For 13 crystals that contain lithium I ran r2SCAN calculations in the unnamed code. The table gives the resulting formation energy, mean nearest-neighbour distance and density of states near the Fermi level. Unlike the other columns, the mean atomic mass needs no calculation. The formula gives it.

| crystal | structure | mean atomic mass (u) | formation energy (eV/atom) | mean nearest-neighbour distance (Å) | DOS within 0.2 eV of the Fermi level (states/eV per atom) |
|---|---|---|---|---|---|
| LiAu8 | I4/mmm | 175.9 | −0.16 | 2.84 | 0.272 |
| LiZnPt6 | P4/mmm | 155.3 | −0.40 | 2.73 | 0.670 |
| LiYTa | P6_3/mmc | 92.3 | 0.49 | 2.68 | 1.117 |
| LiY6In | P-6m2 | 81.9 | −0.08 | 3.39 | 1.233 |
| LiInSn | half-Heusler | 80.2 | −0.14 | 2.81 | 0.415 |
| LiZrNbAg | Pmm2 | 74.7 | 0.23 | 2.68 | 0.858 |
| LiZn2Rh | Heusler | 60.2 | −0.42 | 2.58 | 0.295 |
| LiNb2BiO6 | P4/mmm | 49.8 | −2.17 | 2.15 | 0.390 |
| LiAuB2C2 | P-3m1 | 41.6 | −0.03 | 1.88 | 0.243 |
| LiScGe | P6_3mc | 41.5 | −0.73 | 2.61 | 0.191 |
| LiAl2Rh | Heusler | 41.0 | −0.75 | 2.59 | 0.352 |
| LiOsSi2O6 | Fm-3m | 34.9 | −0.67 | 2.03 | 0.280 |
| LiTiO2 | I4_1/amd | 21.7 | −2.88 | 2.02 | 0.291 |

The mean atomic mass and the mean nearest-neighbour distance tend to rise together in this table. LiZnPt6 and LiY6In go against this. LiZnPt6 has the higher mean atomic mass (155.3 u against 81.9 u), yet its mean nearest-neighbour distance is smaller: 2.73 Å against 3.39 Å. For LiAuB2C2 and LiScGe the mean atomic mass is almost equal (41.6 u, 41.5 u). Their mean nearest-neighbour distances differ clearly, 1.88 Å and 2.61 Å. The mean nearest-neighbour distance is largest for LiY6In, with 3.39 Å, and smallest for LiAuB2C2, with 1.88 Å.